**Maximum zone-centre phonon frequency without LO shift and minimum optical phonon frequency computed for crystals that contain germanium**

Calculations with MACE-MPA-0 in MACE gave the maximum zone-centre phonon frequency without LO shift and minimum optical phonon frequency of the 11 crystals that contain germanium listed here.

| crystal | structure | max. phonon at Γ, no LO shift (cm⁻¹) | min. optical phonon at Γ (cm⁻¹) |
|---|---|---|---|
| HfVGe2O8 | C222 | 763 | 109.90 |
| TiBe2GeO6 | R3 | 710 | 116.44 |
| Zn3GeO4 | P3m1 | 538 | 27.47 |
| Zr4Hf3Ge | Pmm2 | 130 | 29.94 |
| InCo4Ge3 | R3 | 266 | 105.75 |
| InGe2N | P6_3/mmc | 181 | -228.50 |
| Mn2Al2GaGe | P4mm | 302 | 117.04 |
| HfWGe2O8 | Cmm2 | 733 | 95.70 |
| LiGeNO | Pca2_1 | 756 | 144.19 |
| Sr6GeSnO2 | Imm2 | 295 | 18.82 |
| Sc2GeTe4 | I-4m2 | 186 | -42.93 |

The minimum optical phonon frequency ranged from -228.50 cm⁻¹ for InGe2N to 144.19 cm⁻¹ for LiGeNO. The table showed a tendency for crystals of higher minimum optical phonon frequency to have a higher maximum zone-centre phonon frequency without LO shift. The tendency did not hold for InCo4Ge3 and Zn3GeO4. With a higher minimum optical phonon frequency (105.75 cm⁻¹ against 27.47 cm⁻¹), InCo4Ge3 nevertheless had the lower maximum zone-centre phonon frequency without LO shift of the two (266 cm⁻¹ against 538 cm⁻¹). TiBe2GeO6 and Mn2Al2GaGe had nearly the same minimum optical phonon frequency, 116.44 cm⁻¹ and 117.04 cm⁻¹, but clearly different values of maximum zone-centre phonon frequency without LO shift, 710 cm⁻¹ and 302 cm⁻¹. A negative entry among the tabulated phonon frequencies marked an imaginary mode and meant that the structure was not stable in this form.